We ran LAK calculations in VASP 6.6.1 for 10 crystals of four elements. The table shows the resulting densities of states near the Fermi level. Geometries were taken from an earlier relaxation with PBEsol. The mean atomic mass is not a calculated result. It follows from the formula.

```
crystal,structure,DOS within 0.2 eV of the Fermi level (states/eV per atom),mean atomic mass (u)
Ti2VMo2N5,I4mm,0.467,40.9
SrCaRu2O6,I-42m,0.260,42.6
LuScNiO4,I4mm,0.087,48.9
Ti2Ta2NbC5,R3m,0.282,61.1
La2PtSnO6,R-3,0.446,68.8
Zr2Hf3C4N,Cm,0.139,78.0
NiPtSiGe,Pmn2_1,0.245,88.6
HfWCN,P3m1,0.337,97.1
In2Ni3Ag3Sb2,Pmm2,0.356,97.3
ZrCdPbTe4,R3m,0.319,131.6
```

In this set, the mean atomic mass does not follow the density of states near the Fermi level in any clear way. Ti2VMo2N5 has the highest density of states near the Fermi level, at 0.467 states/eV per atom. LuScNiO4 has the lowest density of states near the Fermi level, at 0.087 states/eV per atom.